8 crystals that contain calcium. Columns: density, mean nearest-neighbour distance and band gap. Values calculated with PBE, run in VASP 6.6.1. Mean atomic mass: taken from the formula, not computed.

```
crystal     structure  density (g/cm³)  mean nearest-neighbour distance (Å)  band gap (eV)  mean atomic mass (u)
SrCaTaVO6        Pmmm             6.03                                 2.14            0.0                  45.6
CaNi5          P6/mmm             6.66                                 2.50            0.0                  55.6
Ca8ZnSnO10       R-3m             3.95                                 2.39            1.7                  33.2
CaCdHg6S8       P-42m             6.11                                 2.60            0.2                 100.8
CaZn2O3          P3m1             4.28                                 2.03            1.1                  36.5
Ca2CuBiO4      P4/mmm             5.84                                 2.26            0.0                  52.1
Sr3CaMg8         P3m1             2.25                                 3.33            0.0                  41.4
CaZnCr4S8       F-43m             3.46                                 2.42            1.0                  40.7
```

The mean atomic mass of Sr3CaMg8 (41.4 u) is close to that of CaZnCr4S8 (40.7 u), but their band gap values are 0.0 eV and 1.0 eV. In most rows a higher mean atomic mass goes with a smaller band gap. Counterexample: mean atomic mass of CaCdHg6S8 is higher than that of SrCaTaVO6 (100.8 u, 45.6 u), yet the band gap of CaCdHg6S8 is larger (0.2 eV, 0.0 eV). Averaged over the 3 crystals that contain zinc, the band gap is 1.3 eV. Over the rest it is 0.0 eV.